For 11 sheets that contain copper I computed the mean nearest-neighbour distance, energy above the bulk and layer spacing with PBE+D3(BJ). The calculations were carried out in VASP, and the table summarizes the results.

```
crystal	form	mean nearest-neighbour distance (Å)	energy above the bulk (J/m²)	layer spacing (Å)
CuCl2	2 layers	2.284	0.226	5.774
MgCuBr3Cl	2 layers	2.490	0.231	6.130
GaCuBr4	3 layers	2.551	0.258	6.108
GaCuI4	3 layers	2.771	0.270	6.658
CuAuO4F2	2 layers	1.630	0.270	4.233
CuI	2 layers	2.594	0.339	7.118
Cu2TeSe2S2	2 layers	2.371	0.363	5.451
ScCuAsCl	2 layers	2.464	0.417	7.037
CuTe	2 layers	2.591	0.586	6.806
CuSbPCl	2 layers	2.508	0.805	7.137
Al2CuS4	2 layers	2.258	0.812	11.891
```

At 11.891 Å, the layer spacing of Al2CuS4 is the largest in the table. The smallest layer spacing, 4.233 Å, belongs to CuAuO4F2. I observe a general tendency for the layer spacing to be larger in crystals whose energy above the bulk is higher, with some exceptions.

An exception is Cu2TeSe2S2: its energy above the bulk of 0.363 J/m² is higher than that of MgCuBr3Cl (0.231 J/m²), but its layer spacing is smaller, 5.451 Å compared with 6.130 Å. Although the energy above the bulk is almost equal for CuSbPCl (0.805 J/m²) and Al2CuS4 (0.812 J/m²), the layer spacing is 7.137 Å for the former and 11.891 Å for the latter.